This memo covers 17 crystals of space group R-3m. For each one the table gives the maximum atomic spin moment and Fermi velocity, calculated with SCAN in VASP. The crystal structures were relaxed beforehand with PBEsol.

```
crystal  max. spin moment of an atom (μB)  mean Fermi velocity (×10⁵ m/s)
GdScTe2                              6.98                             4.6
Eu2TeS                               6.63                             1.6
DyScTe2                              4.35                             2.5
FeAu                                 3.11                             4.3
FePd                                 3.09                             4.2
FeCoPt2                              3.08                             4.1
FeNi                                 2.80                             3.8
FeCo                                 2.72                             3.8
MnW                                  2.42                             4.5
TaCrC2                               2.35                             5.2
VAgTe2                               2.29                             2.2
CoNiPt2                              2.04                             4.0
CoRu                                 1.87                             4.5
CoMo                                 1.60                             5.3
NiPt                                 1.06                             7.5
Ni3Pd                                0.84                             3.3
Ni3Pt                                0.83                             3.4
```

I find the highest Fermi velocity for NiPt, 7.5 ×10⁵ m/s, and the lowest Fermi velocity for Eu2TeS, 1.6 ×10⁵ m/s. Knowing the Fermi velocity of a crystal in this set tells me little about its maximum atomic spin moment. Mean Fermi velocity: 2.7 ×10⁵ m/s for the 4 crystals that contain tellurium, 4.5 ×10⁵ m/s for the others.